### Formation energy and Young's modulus across crystals of space group Amm2 that contain germanium

The rows hold 14 crystals of space group Amm2 that contain germanium. Their formation energy and Young's modulus are calculated values, obtained with SevenNet-l3i5 in SevenNet 0.13.0.

<table>
<tr><th>crystal</th><th>formation energy (eV/atom)</th><th>Young's modulus (GPa)</th></tr>
<tr><td>MgTiGeO5</td><td>-2.41</td><td>176.3</td></tr>
<tr><td>MgZnGe4O10</td><td>-1.69</td><td>174.1</td></tr>
<tr><td>Hf2Co4Si3Ge</td><td>-0.71</td><td>148.6</td></tr>
<tr><td>Ti3CoPd2Ge3</td><td>-0.69</td><td>140.1</td></tr>
<tr><td>Pd4Pt2Si2Ge</td><td>-0.62</td><td>88.7</td></tr>
<tr><td>Hf2Co4SiGe3</td><td>-0.55</td><td>110.2</td></tr>
<tr><td>Ti2NiPd3Ge3</td><td>-0.55</td><td>96.7</td></tr>
<tr><td>NiPd5Ge3</td><td>-0.51</td><td>82.8</td></tr>
<tr><td>TaNb2Co3SiGe2</td><td>-0.50</td><td>185.6</td></tr>
<tr><td>WMoSi3Ge</td><td>-0.32</td><td>243.0</td></tr>
<tr><td>W2Si3Ge</td><td>-0.25</td><td>251.7</td></tr>
<tr><td>TaWSi3Ge</td><td>-0.24</td><td>240.3</td></tr>
<tr><td>Cr3Fe3Ge2</td><td>-0.07</td><td>112.4</td></tr>
<tr><td>Ge7C</td><td>0.29</td><td>52.4</td></tr>
</table>

Young's modulus and formation energy show no clear relation in this table. The crystals that contain titanium, 3 of them, have a mean formation energy of -1.22 eV/atom. For those that do not, it is -0.47 eV/atom. The formation energy ranges from -2.41 eV/atom for MgTiGeO5 to 0.29 eV/atom for Ge7C.